This table contains calculated elastic constant C12, elastic constant C11 and Young's modulus for 12 crystals that contain lead. Method: MACE-MPA-0. Code: MACE.

```
crystal     structure  C12 (GPa)  C11 (GPa)  Young's modulus (GPa)
In4SiPb           R3m      28.17         34                     14
Sn2Pb3Se4S        R3m      28.24         72                     54
K2Si2Pb2O7        P-3      39.22         94                     54
YPbPSe         P4/mmm      63.92        105                     83
Si5Ge2PbC4         R3      65.90        146                    100
Sr2NbPbO6      P4/mmm     100.22        177                    134
MnCo3Si3Pb         R3      84.54        207                    141
ZnCuPb2O6          R3     133.28        212                     89
PbSbPO6          P312     110.13        245                    133
Zr7Pb2O16         R-3     142.81        270                    188
HfRuPb2O6       Fm-3m     108.71        278                    167
BaZr2PbO6      P4/mmm      94.44        289                    198
```

Crystals with a higher elastic constant C11 tend to have a higher elastic constant C12. A deviation: BaZr2PbO6 has elastic constant C11 289 GPa and elastic constant C12 94.44 GPa, while ZnCuPb2O6 has elastic constant C11 212 GPa and elastic constant C12 133.28 GPa. Although the elastic constant C11 of BaZr2PbO6 is higher, its elastic constant C12 is lower. Averaged over the 7 crystals that contain oxygen, the elastic constant C12 is 104.12 GPa. The average over the others is 54.15 GPa.